Calculations with tblite at the GFN1-xTB level yielded the distance to the site's neighbours and change in volume per atom reported below for 19 point defects in crystals that contain gallium.

\begin{tabular}{lrrrr}
\hline
crystal & crystal structure & defect & mean distance to neighbours (Å) & change in volume (\%) \\
\hline
Al2Ga4As3P3 & Pm & Se-doped, cell of 24 atoms & 2.54 & 3.103 \\
Al2GaInAsP3 & Cm & Mg-doped, cell of 48 atoms & 2.48 & 0.367 \\
Al4Ga2As5P & P3m1 & 6.25\% Be & 2.34 & -1.272 \\
AlGaAsP & P3m1 & In-doped, cell of 32 atoms & 2.62 & 0.533 \\
Al2GaInP4 & R3m & Pb-doped, cell of 32 atoms & 2.66 & 2.571 \\
Al2GaAs3 & Imm2 & P-doped, cell of 30 atoms & 2.40 & -0.377 \\
GaP & I-4m2 & As-doped, +2.4\% biaxial strain in the (001) plane, cell of 32 atoms & 2.49 & 0.203 \\
Al3Ga3AsP5 & Cm & Zn-doped, cell of 24 atoms & 2.52 & 0.686 \\
AlGa2As2P & I-4m2 & Si-doped, cell of 30 atoms & 2.37 & 1.571 \\
Al3Ga4As7 & R3m & Hg-doped, cell of 42 atoms & 2.68 & 0.948 \\
Al2Ga5As6P & R3m & Te-doped, cell of 42 atoms & 2.75 & 2.542 \\
Ga2In2AsP3 & R3m & 16.7\% Ge & 2.53 & 0.891 \\
Ga5BAs6 & Pmm2 & Sb-doped, cell of 24 atoms & 2.63 & 1.699 \\
AlGa2InAs4 & P3m1 & 25\% Sn & 2.65 & 1.620 \\
Ga5SbAs4 & R3m & Zn-doped, cell of 30 atoms & 2.59 & 0.032 \\
GaB5As6 & Cm & Si-doped, cell of 36 atoms & 2.01 & -0.176 \\
Al3Ga2AsP4 & R3m & Zn-doped, cell of 30 atoms & 2.54 & 0.699 \\
GaIn4SbP4 & R3m & Se-doped, cell of 30 atoms & 2.64 & 1.097 \\
AlGaIn2As4 & P3m1 & Zn-doped, cell of 32 atoms & 2.51 & 0.540 \\
\hline
\end{tabular}

- In general, a larger distance to the site's neighbours goes along with a larger change in volume per atom in this set.
- This trend does not hold for every pair, however. Of Zn-doped Ga5SbAs4 and Si-doped AlGa2As2P, Zn-doped Ga5SbAs4 has the larger distance to the site's neighbours (2.59 Å against 2.37 Å), yet its change in volume per atom (0.032 %) is smaller than that of Si-doped AlGa2As2P (1.571 %).
- While the distance to the site's neighbours hardly differs between Se-doped Al2Ga4As3P3 (2.54 Å) and Zn-doped Al3Ga3AsP5 (2.52 Å), the change in volume per atom does, being 3.103 % for the former and 0.686 % for the latter.
- Among the crystals in the table, Se-doped Al2Ga4As3P3 has the largest change in volume per atom (3.103 %), whereas Al4Ga2As5P with 6.25% Be has the smallest (-1.272 %).